### Volume per atom and Young's modulus for a set of crystals that contain zirconium

Calculated values of volume per atom and Young's modulus are reported here for 19 crystals that contain zirconium. All calculations used PET-OMAD-S as implemented in UPET.

| crystal | structure | volume per atom (Å³) | Young's modulus (GPa) |
|---|---|---|---|
| MgScZr6Si8 | C2 | 17.33 | 192.0 |
| ZrHf2CN2 | C2/m | 11.80 | 389.2 |
| ZrSiGe4N8 | R3m | 10.35 | 303.8 |
| Zr2HfN3 | P-6m2 | 11.60 | 365.3 |
| ZrS2 | P2_1/c | 19.80 | 89.7 |
| Zr2Ti2NbN5 | Immm | 10.59 | 342.3 |
| ZrNi2Si2 | I4/mmm | 13.42 | 177.9 |
| YZr3B8 | P6/mmm | 10.47 | 445.2 |
| Zr2HfN3 | Immm | 11.64 | 354.2 |
| ZrTaSi4 | F222 | 15.18 | 258.1 |
| Zr2Hf2CN3 | Cmmm | 11.79 | 374.2 |
| ZrTi6N7 | C2/m | 9.66 | 380.8 |
| ZrZnCu2Se4 | I-4 | 22.48 | 41.8 |
| ZrTiNi2Sn2 | P-4m2 | 17.79 | 174.4 |
| ZrTi2VSi4 | Pmmm | 14.59 | 134.8 |
| Zr2Al3Tl3 | P-4m2 | 20.19 | 84.0 |
| Zr2SiC | Pmc2_1 | 14.32 | 267.3 |
| ZrTaSi2 | Pmmm | 16.44 | 145.2 |
| Ba2ZrTiO6 | Fm-3m | 13.53 | 246.1 |

Of all entries, ZrZnCu2Se4 shows the largest volume per atom (22.48 Å³) and ZrTi6N7 the smallest (9.66 Å³). Where the Young's modulus is higher, the volume per atom is usually smaller. Compared with ZrSiGe4N8, ZrHf2CN2 has a higher Young's modulus (389.2 GPa against 303.8 GPa) but a larger volume per atom (11.80 Å³ against 10.35 Å³), contrary to the tendency. A second exception is MgScZr6Si8 against ZrTi2VSi4: the Young's modulus of MgScZr6Si8 is higher (192.0 GPa against 134.8 GPa), yet its volume per atom is larger (17.33 Å³ against 14.59 Å³). The 7 crystals that contain nitrogen have a mean volume per atom of 11.06 Å³. For the others the mean is 16.30 Å³. Whether each of these crystals can actually be made is not established by calculations of this kind, and some are known only on paper.